For this exercise we took 14 crystals that contain lead and calculated their band gaps with WC, using GPAW. The results are in the table. All structures had been relaxed with PBEsol before we ran the calculations described here. Note for beginners: the mean atomic mass was obtained from the chemical formula alone, not from the calculations.

| crystal | band gap (eV) | mean atomic mass (u) |
|---|---|---|
| Li8PbO6 (R-3) | 2.6 | 23.91 |
| MoPbO4 (I4_1/a) | 2.5 | 61.19 |
| ZrTiPb2O6 (P4/mmm) | 2.2 | 64.95 |
| TiSnPb2O6 (P4/mmm) | 1.8 | 67.70 |
| VPb2BiO6 (Amm2) | 1.2 | 77.03 |
| VPb2AsO6 (Amm2) | 1.1 | 63.63 |
| SiGe2PbO8 (Cmmm) | 0.7 | 42.38 |
| SnPbTe2 (R-3m) | 0.3 | 145.28 |
| SnPbTe2 (P4/nmm) | 0.2 | 145.28 |
| Au4SiPbP4 (Amm2) | 0.0 | 114.71 |
| HgPb5TeSe5 (P3m1) | 0.0 | 146.59 |
| InPb2 (I4/mmm) | 0.0 | 176.41 |
| BaPb (Cmcm) | 0.0 | 172.26 |
| VPb2SbO6 (Amm2) | 0.0 | 68.31 |

For the series VPb2AsO6 1.1 eV, VPb2SbO6 0.0 eV, VPb2BiO6 1.2 eV, we replaced one element by the next one down its group. The band gap changed direction along the way. Next we compared the band gap with the mean atomic mass. Crystals with a larger band gap mostly had a lower mean atomic mass, though not in every case.

Not all crystals followed this. Compared with VPb2SbO6, SnPbTe2 (R-3m) had a larger band gap, 0.3 eV against 0.0 eV, and still a higher mean atomic mass, 145.28 u against 68.31 u. The mean band gap was 1.5 eV for the 8 crystals that contain oxygen and 0.1 eV for all the others. It is common for WC to give band gaps smaller than those found by measurement. A calculation of this kind could not tell us whether all of these crystals can be made. Several of them exist only on paper.